Calculated substitution energy, density of states near the Fermi level and distance to the site's neighbours for arsenic-doped crystals

VASP calculations with r2SCAN gave the substitution energy, density of states near the Fermi level and distance to the site's neighbours of the 12 arsenic-doped crystals set out in the table.

| crystal | crystal structure | defect | substitution energy (eV) | DOS within 0.4 eV of the Fermi level (states/eV per atom) | mean distance to neighbours (Å) |
|---|---|---|---|---|---|
| LaRuSi | P4/nmm | As-doped, cell of 24 atoms | -0.330 | 0.619 | 2.51 |
| HfBe2 | P6/mmm | As-doped, cell of 36 atoms | -2.322 | 0.457 | 2.25 |
| Ni2MoSi3 | R3m | As-doped, cell of 24 atoms | 0.741 | 0.436 | 2.29 |
| ThRu2Ge2 | I4/mmm | As-doped, cell of 25 atoms | -0.315 | 0.422 | 2.47 |
| BaLaAuSi3 | Amm2 | As-doped, cell of 24 atoms | -0.862 | 0.420 | 2.63 |
| MoN | P6_3mc | As-doped, cell of 48 atoms | 4.636 | 0.391 | 2.25 |
| PdSi | P2_13 | As-doped, cell of 32 atoms | 0.324 | 0.352 | 2.86 |
| Ir2P | antifluorite | As-doped, cell of 24 atoms | 1.336 | 0.310 | 2.46 |
| Al5Mo | R-3c | As-doped, cell of 48 atoms | 1.254 | 0.274 | 2.80 |
| Ta4N5 | I4/m | As-doped, cell of 36 atoms | 4.852 | 0.257 | 2.41 |
| Co3NiSi8 | Pm-3m | As-doped, cell of 24 atoms | 0.828 | 0.232 | 2.32 |
| Si5C | P-6m2 | As-doped, cell of 36 atoms | 0.239 | 0.152 | 2.35 |

Sorting by substitution energy does not bring the distance to the site's neighbours into any recognisable order here. Neutral defects throughout. The energies assume atoms are exchanged with the pure elements.